Computed maximum zone-centre phonon frequency without LO shift, effective electron mass and volume per atom of crystals of four elements

Below you will find maximum zone-centre phonon frequency without LO shift, effective electron mass and volume per atom of 8 crystals of four elements. The numbers come from PBE calculations run in VASP 6.6.1. Unlike the other columns, mean atomic mass follows from the chemical formula alone.

```
crystal,"max. phonon at Γ, no LO shift (cm⁻¹)",electron mass (mₑ),volume per atom (Å³),mean atomic mass (u)
AlInCu2Se4 (P-3m1),336,0.1,25.00,73.10
ScGaInN3 (P2_1/m),614,0.2,11.47,45.25
LuYGaN3 (Imm2),556,0.3,12.84,62.60
LiZr2AsO6 (P4/mmm),785,0.4,13.78,36.03
SiGeN2O (Cm),960,0.4,13.09,28.95
CsRbAu2Se2 (Amm2),221,0.5,37.73,128.38
Sc2Al2InN5 (C2/m),651,0.5,10.65,32.87
Cu2Ag2SO (Cmm2),578,0.6,19.13,65.15
```

Sorting by mean atomic mass mostly sorts by maximum zone-centre phonon frequency without LO shift in reverse: crystals with a higher mean atomic mass generally show a lower maximum zone-centre phonon frequency without LO shift. The trend breaks for LiZr2AsO6 and Sc2Al2InN5. With 36.03 u against 32.87 u, the mean atomic mass of LiZr2AsO6 is higher, while its maximum zone-centre phonon frequency without LO shift of 785 cm⁻¹ is higher than the 651 cm⁻¹ of Sc2Al2InN5. Of all the crystals listed, SiGeN2O has the highest maximum zone-centre phonon frequency without LO shift (960 cm⁻¹) and CsRbAu2Se2 the lowest (221 cm⁻¹).